# Defect formation energy and outward shift of the neighbours for a set of point defects in crystals that contain indium

Listed here are defect formation energy and outward shift of the neighbours for 16 point defects in crystals that contain indium. They were obtained from calculations with MACE 0.3.16 at the MACE-MPA-0+D3(BJ) level.

```
crystal       crystal structure                                                                                         defect  defect formation energy (eV)  mean outward shift of neighbours (Å)
Ga3InSeS3                  P3m1                                              In-on-Ga antisite (site 1 of 3), cell of 32 atoms                          0.29                                 0.131
GaInS2                   P6_3mc                                                            In-on-Ga antisite, cell of 32 atoms                          0.18                                 0.127
LiInO2                 I4_1/amd                          Li vacancy, +1.2% biaxial strain in the (001) plane, cell of 31 atoms                          3.92                                 0.117
GaInCu2O4                 P-3m1                                                                   In vacancy, cell of 31 atoms                          5.07                                 0.086
In4AsPN2                  I-42m                                                             As-on-P antisite, cell of 32 atoms                          0.17                                 0.080
Ga2In2TeSe3                P3m1                                              Te-on-Se antisite (site 3 of 3), cell of 32 atoms                          0.41                                 0.074
Sc3InN4                    Pmmm                                                      N vacancy (site 2 of 3), cell of 31 atoms                          2.52                                 0.025
GaInAs2                    P3m1                                    Ga-on-As antisite (next to 1 Ga and 3 In), cell of 32 atoms                          1.22                                −0.025
AlGa2In5Sb8                Amm2                                    In-on-Sb antisite (next to 2 Ga and 2 In), cell of 32 atoms                          0.91                                −0.029
AlInAsP                    P3m1                                                                   Al vacancy, cell of 35 atoms                          3.12                                −0.146
In2CuAgSe4                  I-4                                                            Cu-on-Ag antisite, cell of 32 atoms                         −0.02                                −0.179
Al4In4Sb5As3                R3m                                                     As vacancy (site 2 of 3), cell of 47 atoms                          3.21                                −0.206
Al2InP3                    P3m1  P vacancy (next to 3 Al and 1 In), −2.4% biaxial strain in the (0001) plane, cell of 23 atoms                          2.63                                −0.323
Ga3InTe2Se2                P3m1                                                    Te vacancy (next to 3 Ga), cell of 31 atoms                          2.29                                −0.432
Ga3In4As7                   R3m                                                     In vacancy (site 3 of 4), cell of 41 atoms                          2.02                                −0.438
InSe                   P6_3/mmc                         In vacancy, +1.5% biaxial strain in the (0001) plane, cell of 31 atoms                          2.17                                −0.734
```

No clear relation between the defect formation energy and the outward shift of the neighbours is apparent in this table. The defect formation energy ranges from −0.02 eV for the Cu-on-Ag antisite in In2CuAgSe4 to 5.07 eV for the In vacancy in GaInCu2O4.

Energies are for neutral defects, with the pure elements as the source and sink of exchanged atoms.